### Calculated mean nearest-neighbour distance, band gap and density of crystals of space group P3m1

We calculate the mean nearest-neighbour distance, band gap and density of 10 crystals of space group P3m1 with PBE, using ABINIT, and collect the values in the table below.

| crystal | mean nearest-neighbour distance (Å) | band gap (eV) | density (g/cm³) |
|---|---|---|---|
| AlBPN | 1.7765 | 1.313 | 2.96 |
| Al2AsP | 2.4121 | 1.722 | 3.00 |
| Al6SbAs2P3 | 2.4345 | 0.423 | 3.15 |
| Al4As3P | 2.4417 | 1.647 | 3.31 |
| GaAlAs2 | 2.4814 | 0.759 | 4.34 |
| CuAsS2 | 2.3418 | 0.457 | 4.52 |
| SrGaSnH | 2.2026 | 0.384 | 5.09 |
| GaIn3N4 | 2.0975 | 0.000 | 6.51 |
| AlCuAg | 2.6341 | 0.000 | 7.21 |
| KNaPb7 | 3.4154 | 0.000 | 7.78 |

Ranking the crystals by band gap and by density gives broadly opposite orders, with a larger band gap usually meaning a lower density. Counter to this tendency, the density of GaAlAs2 (4.34 g/cm³) is higher than that of Al6SbAs2P3 (3.15 g/cm³), even though the band gap of GaAlAs2 is larger (0.759 eV vs 0.423 eV). Among the 4 crystals that contain phosphorus, the mean band gap is 1.276 eV, against 0.267 eV for all other entries. Band gaps calculated with PBE are usually smaller than measured ones. Calculations of this kind do not show whether all of these crystals can be made, and some of them exist only on paper.